Calculated values of density of states near the Fermi level, density and volume per atom for 14 crystals of space group Pm that contain tin are collected in the table. The calculations used PBEsol in the unnamed plane-wave code. The mean atomic mass is not a result of the calculations but follows directly from the formula.

```
crystal	DOS within 0.2 eV of the Fermi level (states/eV per atom)	density (g/cm³)	volume per atom (Å³)	mean atomic mass (u)
Co3Mo3Si2GeSn	0.865	8.2	14.353	71.22
Nb3Co3Si2GeSn	0.839	7.7	15.209	70.30
V3Mn3Sn2	0.800	8.2	14.013	69.38
Ti4GeSn2C	0.696	5.8	18.238	64.19
Ni4CuAgSn2	0.603	9.9	13.538	80.45
Ni3Au3Sn2	0.481	13.3	15.663	125.55
Ni3Ag3Sn2	0.480	9.9	15.396	92.14
NiAg2Sn	0.438	10.0	16.315	98.29
GeSn2Pb4C	0.398	9.0	26.555	143.86
Ag3Pd3Sn2	0.357	10.9	16.774	110.04
Zn3InAg3Sn	0.338	8.6	18.270	94.16
Ag3Au3Sn2	0.275	13.1	18.315	143.99
CuAg5Sn2	0.262	10.0	17.492	105.04
Cu3Ag3Sn2	0.236	9.7	16.110	93.96
```

The density of states near the Fermi level and the mean atomic mass tend to move in opposite directions: a crystal whose density of states near the Fermi level is higher usually has a lower mean atomic mass. Ni3Au3Sn2 runs against this: its density of states near the Fermi level is higher than that of Cu3Ag3Sn2 (0.481 states/eV per atom against 0.236 states/eV per atom), yet its mean atomic mass, 125.55 u, is higher than the 93.96 u of Cu3Ag3Sn2.

In Co3Mo3Si2GeSn versus Ti4GeSn2C the tendency breaks down too. Although Co3Mo3Si2GeSn has the higher density of states near the Fermi level, at 0.865 states/eV per atom against 0.696 states/eV per atom, the mean atomic mass of Co3Mo3Si2GeSn (71.22 u) is higher than that of Ti4GeSn2C (64.19 u). For the 8 crystals that contain silver, the mean density of states near the Fermi level comes to 0.374 states/eV per atom. The other crystals give a mean of 0.680 states/eV per atom. With a density of states near the Fermi level of 0.481 states/eV per atom and 0.480 states/eV per atom, Ni3Au3Sn2 and Ni3Ag3Sn2 are close, but their mean atomic mass differs clearly, 125.55 u against 92.14 u. Co3Mo3Si2GeSn shows the highest density of states near the Fermi level here (0.865 states/eV per atom), Cu3Ag3Sn2 the lowest (0.236 states/eV per atom).